# Maximum zone-centre phonon frequency without LO shift, density, volume per atom and formation energy of crystals of space group P-43m that contain phosphorus

The table gives calculated maximum zone-centre phonon frequency without LO shift, density, volume per atom and formation energy for 10 crystals of space group P-43m that contain phosphorus. The calculations were done in UPET at the PET-OMAD-S level.

\begin{tabular}{lrrrr}
\hline
crystal & max. phonon at Γ, no LO shift (cm⁻¹) & density (g/cm³) & volume per atom (Å³) & formation energy (eV/atom) \\
\hline
Cu3Hg3P4 & 267.04 & 8.1 & 18.8 & 0.2052 \\
In4BiP3 & 289.11 & 5.6 & 28.1 & -0.0773 \\
In4Sb3P & 277.43 & 5.5 & 32.1 & -0.0798 \\
Zn3Cu3P4 & 354.22 & 5.2 & 16.2 & 0.0417 \\
AlGa3P4 & 419.90 & 3.7 & 20.2 & -0.4414 \\
Mg3Cu3P4 & 357.78 & 3.7 & 17.4 & -0.1885 \\
B4PN3 & 1168.91 & 3.3 & 7.3 & -0.6525 \\
Al4PN3 & 567.69 & 3.0 & 12.7 & -0.9835 \\
Al4P3N & 512.75 & 2.6 & 17.4 & -0.6383 \\
SiGeP8C4 & 1368.89 & 0.8 & 58.3 & 1.4412 \\
\hline
\end{tabular}

The formation energy ranges from -0.9835 eV/atom for Al4PN3 up to 1.4412 eV/atom for SiGeP8C4. Crystals with a larger volume per atom mostly also have a higher formation energy. This does not hold for AlGa3P4 and Zn3Cu3P4, though: the volume per atom of AlGa3P4 is larger (20.2 Å³ compared with 16.2 Å³), yet its formation energy is lower than that of Zn3Cu3P4 (-0.4414 eV/atom compared with 0.0417 eV/atom).